We calculated the mean nearest-neighbour distance and density of 13 crystals of space group R3m with PET-OMat-S+D3(BJ), using UPET, and collected the results in the table. Unlike the other columns, the mean atomic mass comes from the chemical formula, not from the calculations.

<table>
<tr><th>crystal</th><th>mean nearest-neighbour distance (Å)</th><th>mean atomic mass (u)</th><th>density (g/cm³)</th></tr>
<tr><td>BiSbTe2S</td><td>2.9636</td><td>123.60</td><td>6.9</td></tr>
<tr><td>BiSb3Te3Se3</td><td>2.9472</td><td>119.40</td><td>6.7</td></tr>
<tr><td>InSbTe2Se</td><td>2.9301</td><td>114.15</td><td>6.5</td></tr>
<tr><td>BiSbS3</td><td>2.7332</td><td>85.38</td><td>5.7</td></tr>
<tr><td>MgAlSbTe</td><td>2.6915</td><td>75.16</td><td>4.0</td></tr>
<tr><td>GaTlTeSe</td><td>2.6700</td><td>120.17</td><td>6.8</td></tr>
<tr><td>Al2Ga3Sb5</td><td>2.6566</td><td>87.19</td><td>5.0</td></tr>
<tr><td>Mo2TeSeS2</td><td>2.4794</td><td>77.10</td><td>6.6</td></tr>
<tr><td>Tl8Te2SeC4S</td><td>2.4164</td><td>128.08</td><td>8.5</td></tr>
<tr><td>Zn3Cd2SeS4</td><td>2.4039</td><td>62.82</td><td>4.7</td></tr>
<tr><td>Al2GaInP4</td><td>2.3748</td><td>45.30</td><td>3.5</td></tr>
<tr><td>Zn5Se2S3</td><td>2.3535</td><td>58.10</td><td>4.7</td></tr>
<tr><td>YSc4Al2N7</td><td>2.1878</td><td>30.05</td><td>4.6</td></tr>
</table>

The largest mean nearest-neighbour distance in the table belongs to BiSbTe2S (2.9636 Å), the smallest to YSc4Al2N7 (2.1878 Å). Crystals with a higher mean atomic mass mostly have a larger mean nearest-neighbour distance as well. BiSbS3 and Tl8Te2SeC4S break the rule: Tl8Te2SeC4S has a higher mean atomic mass (128.08 u against 85.38 u) and still a smaller mean nearest-neighbour distance (2.4164 Å against 2.7332 Å).